### Table of birefringence and lattice parameter a for crystals of space group I-42d

I ran r2SCAN+D3(BJ)-ATM calculations in the unnamed plane-wave code for 6 crystals of space group I-42d and collected their birefringence and lattice parameter a in the table below. Mean atomic masses are taken from the formulas, not from the calculations.

\begin{tabular}{lrrr}
\hline
crystal & mean atomic mass (u) & birefringence, extraordinary less ordinary index & a (Å) \\
\hline
SnO2 & 50.24 & -0.012 & 5.7651 \\
AlAgS2 & 49.74 & -0.078 & 5.7091 \\
AgPN2 & 41.71 & -0.057 & 4.8548 \\
GeO2 & 34.88 & 0.009 & 5.0097 \\
MgGeN2 & 31.24 & 0.080 & 4.6720 \\
CO2 & 14.67 & -0.006 & 3.9007 \\
\hline
\end{tabular}

Crystals with a higher birefringence tend to have a lower mean atomic mass, though not in every case. One exception is SnO2: its birefringence is higher than that of AlAgS2 (-0.012 against -0.078), yet its mean atomic mass is higher (50.24 u against 49.74 u).